The table below lists the formation energy and effective hole mass of 14 crystals of four elements, all calculated with PBE in the unnamed plane-wave code.

| crystal | formation energy (eV/atom) | hole mass (mₑ) |
|---|---|---|
| Mg4Cu4AsP3 (P-43m) | -0.361 | 0.2 |
| GaAuGeSe4 (I-4) | -0.319 | 0.2 |
| GaIn2BN4 (Pm) | 0.063 | 0.2 |
| Mg2Hg2SeS3 (R3m) | -0.751 | 0.3 |
| Mg2Zn2Te3Se (R3m) | -0.750 | 0.3 |
| Si2GeSn3C6 (Cm) | 0.479 | 0.4 |
| YSc2Al2N5 (R3m) | -1.427 | 0.4 |
| Sc4Al3InN8 (C2/m) | -1.258 | 0.5 |
| YAl3In2N6 (P3m1) | -0.577 | 0.6 |
| Na2Ta2S3O3 (R3) | -1.633 | 0.8 |
| Na3SbSeS3 (R3m) | -0.761 | 1.0 |
| SrSn2PbO6 (Pmn2_1) | -1.780 | 1.6 |
| LiYZr2O6 (Amm2) | -3.078 | 1.8 |
| MgHfSi2O7 (C2) | -2.970 | 2.6 |

On the whole, the effective hole mass is smaller where the formation energy is higher. An exception is found in Si2GeSn3C6 and Mg4Cu4AsP3, where the crystal with the higher formation energy, Si2GeSn3C6 (0.479 eV/atom against -0.361 eV/atom), has the larger effective hole mass, 0.4 mₑ against 0.2 mₑ. If we separate the 4 crystals that contain oxygen from the others, their mean formation energy is -2.365 eV/atom against -0.566 eV/atom. The formation energy ranges from -3.078 eV/atom for LiYZr2O6 to 0.479 eV/atom for Si2GeSn3C6. We should keep in mind that such calculations do not show whether every one of these crystals can be made. Some are known only on paper.